The table lists ionisation energy, electron affinity and minimum direct gap for 10 films that contain germanium. All values were calculated with PBEsol in the unnamed plane-wave code.

| crystal | crystal structure | film | ionisation energy (eV) | electron affinity (eV) | minimum direct gap (eV) |
|---|---|---|---|---|---|
| GeSn2N4(010) | P2_1/m | 6.6 Å | 5.88 | 5.460 | 0.44 |
| Ge2Sn(11-20) | P3m1 | 6.3 Å, H-capped | 4.59 | 3.653 | 1.28 |
| Si3Ge(11-20) | R3m | 15.5 Å, H-capped | 4.50 | 3.781 | 0.71 |
| GePbSe2(110) | – | 9 Å, Ge at the surface | 5.20 | 4.623 | 0.60 |
| Ge2SnC3(010) | Imm2 | 10.0 Å, H-capped | 4.28 | 2.438 | 1.84 |
| Si2GeC(11-20) | P3m1 | 3.4 Å | 4.90 | 4.290 | 0.64 |
| Ge3Sn(11-20) | P3m1 | 10.4 Å, H-capped | 4.43 | 3.637 | 0.79 |
| Cu2GeTeS2(100) | Imm2 | 7.8 Å | 4.99 | 4.801 | 0.19 |
| SiGe(110) | zinc blende | 13.7 Å, H-capped | 4.41 | 3.592 | 0.81 |
| SiGe2Sn(100) | Pmn2_1 | 4.1 Å, H-capped | 4.92 | 3.091 | 1.91 |

Where the electron affinity is larger, the ionisation energy is mostly higher too. The tendency does not hold for Si3Ge(11-20) and SiGe2Sn(100). Here Si3Ge(11-20) has the larger electron affinity, 3.781 eV against 3.091 eV, but a lower ionisation energy, 4.50 eV against 4.92 eV. GeSn2N4(010) has the highest ionisation energy in the table, at 5.88 eV. Ge2SnC3(010) has the lowest, at 4.28 eV.